Calculated c-axis phonon-limited resistivity at 300 K, elastic constant C33 and bulk modulus of 8 crystals that contain tungsten. Method PBEsol, program unnamed.

\begin{tabular}{lrrrr}
\hline
crystal & structure & c-axis phonon-limited resistivity at 300 K (μΩ cm) & C33 (GPa) & bulk modulus (GPa) \\
\hline
NbAlWC & P-6m2 & 47.4 & 340 & 206 \\
TiTaW2 & P4mm & 21.4 & 291 & 220 \\
TaAl2W5 & P-4m2 & 28.0 & 495 & 255 \\
WP & WC type & 7.1 & 550 & 259 \\
WMoC & P3m1 & 8.7 & 528 & 313 \\
Ta2WN3 & P-6 & 45.5 & 627 & 335 \\
TaWMoN3 & P3m1 & 60.9 & 741 & 377 \\
Ta3W2N5 & P-6m2 & 97.9 & 757 & 378 \\
\hline
\end{tabular}

- Bulk modulus is highest for Ta3W2N5 (378 GPa) and lowest for NbAlWC (206 GPa).
- Where elastic constant C33 is higher, bulk modulus is mostly higher as well.
- For NbAlWC the elastic constant C33 is higher than for TiTaW2 (340 GPa, 291 GPa), but the bulk modulus is lower (206 GPa, 220 GPa).
- Mean bulk modulus: 363 GPa for the 3 crystals that contain nitrogen, 251 GPa for the rest.